Sheets that contain selenium: interlayer binding energy, layer spacing and mean nearest-neighbour distance

The following table contains the interlayer binding energy, layer spacing and mean nearest-neighbour distance of 11 sheets that contain selenium. None of the values are measured. They were obtained from calculations with PET-MAD-S 1.6+D3(BJ) in UPET.

| crystal | form | binding energy of the two layers (J/m²) | layer spacing (Å) | mean nearest-neighbour distance (Å) |
|---|---|---|---|---|
| WTeSe | parallel, Te over a hollow | 0.421 | 6.862 | 2.6026 |
| GaSbSe2S | turned 180°, Se over Sb | 0.375 | 9.210 | 2.6203 |
| SbAsTeSe2 | turned 180°, Se over As | 0.357 | 9.672 | 2.7716 |
| Sb2TeSe2 | turned 180°, Se over Sb | 0.349 | 9.934 | 2.9020 |
| WSe2 | turned 180°, Se over Se | 0.305 | 7.092 | 2.5296 |
| InSe | turned 180°, Se over a hollow | 0.287 | 8.323 | 2.6448 |
| MoTeSe | parallel, Se over Te | 0.286 | 7.285 | 2.5997 |
| Ga2TeSe | parallel, Se over a hollow | 0.284 | 8.245 | 2.4982 |
| ScSbTeSe2 | turned 180°, Te over Se | 0.241 | 10.462 | 2.8071 |
| Bi2Te2Se | parallel, Te over Te | 0.184 | 11.242 | 3.0489 |
| GaInSe2 | turned 180°, Se over Se | 0.163 | 8.921 | 2.5577 |

Among the crystals in the table, Bi2Te2Se has the largest mean nearest-neighbour distance, at 3.0489 Å, and Ga2TeSe the smallest, at 2.4982 Å. As a rule, though not without exceptions, the crystals whose mean nearest-neighbour distance is larger are also those whose layer spacing is larger. The comparison of WTeSe with Ga2TeSe runs against this pattern. Although WTeSe has a larger mean nearest-neighbour distance (2.6026 Å versus 2.4982 Å), its layer spacing of 6.862 Å is smaller than that of Ga2TeSe (8.245 Å). The crystals GaSbSe2S and MoTeSe have nearly the same mean nearest-neighbour distance (2.6203 Å and 2.5997 Å), but clearly different values of layer spacing (9.210 Å and 7.285 Å).